These are my PBEsol results from the unnamed code for 13 point defects in crystals that contain thorium, listing the density of states near the Fermi level and change in volume per atom of each.

```
crystal    crystal structure                                                               defect  DOS within 0.4 eV of the Fermi level (states/eV per atom)  change in volume (%)
ThBaTe4                 C2/m                                            S-doped, cell of 36 atoms                                                        0.2                 −1.04
ThGeSe                I4/mmm                                           Bi-doped, cell of 30 atoms                                                        0.3                  1.34
ThOs2B2                 Fddd                                           La-doped, cell of 30 atoms                                                        0.3                  0.24
ThRu2Ge2              I4/mmm                                           As-doped, cell of 25 atoms                                                        0.5                 −0.05
ThPd2Si2              I4/mmm                                           Pt-doped, cell of 25 atoms                                                        0.5                  0.07
ThSb2                   Cmme  Pb-doped, +1.5% biaxial strain in the (110) plane, cell of 24 atoms                                                        0.5                  0.21
Th2Sn3Bi3               R-3m                                           Al-doped, cell of 32 atoms                                                        0.6                 −0.66
ThInNi                 P-62m                                                             16.7% Pt                                                        0.6                  1.67
ThNi2Ge2              I4/mmm                   5.56% Sb, +0.75% biaxial strain in the (001) plane                                                        0.6                  0.75
ThCu2                 P6/mmm                                                             4.17% Co                                                        0.7                 −0.20
ThSi                    Pnma                                            Y-doped, cell of 32 atoms                                                        0.8                 −0.56
Th5Bi3              P6_3/mcm                                                             8.33% Sn                                                        1.2                  0.20
Th3Na             Cu3Au type                                            Y-doped, cell of 32 atoms                                                        1.5                  0.23
```

Y-doped Th3Na has the highest density of states near the Fermi level in the table at 1.5 states/eV per atom, and S-doped ThBaTe4 has the lowest density of states near the Fermi level at 0.2 states/eV per atom. In this set, the change in volume per atom and the density of states near the Fermi level don't seem to be connected in any obvious way.